**Computed band gaps for crystals that contain sulfur**

For 12 crystals that contain sulfur, the band gaps given below were obtained from PBEsol calculations carried out in CP2K. All values refer to crystal structures that had been relaxed with r2SCAN+D3(BJ) in an earlier step. The mean atomic mass is included for reference. It is derived from the formula rather than from the calculations.

```
crystal            band gap (eV)  mean atomic mass (u)
CSO (R3m)                  4.649                    20
CS2 (R-3c)                 2.830                    25
CS2 (Pbcn)                 2.741                    25
AlPS4 (I222)               2.346                    31
PH2C8SF3 (P-1)             1.421                    15
PtSnS4 (P3m1)              0.746                    74
NbPS4 (Cm)                 0.576                    42
NbReSe2S2 (P-6m2)          0.000                    84
NbSbS4 (Cm)                0.000                    57
NbAsS4 (Cm)                0.000                    49
ReWS4 (Cm)                 0.000                    83
NbMoSe2S2 (P-6m2)          0.000                    68
```

A larger band gap is, for most entries, accompanied by a lower mean atomic mass. PtSnS4 and NbAsS4 run counter to this tendency. With 0.746 eV, PtSnS4 has a larger band gap than NbAsS4 with 0.000 eV, but a higher mean atomic mass: 74 u compared with 49 u. The 4 crystals that contain carbon have a mean band gap of 2.910 eV, compared with 0.459 eV for the others.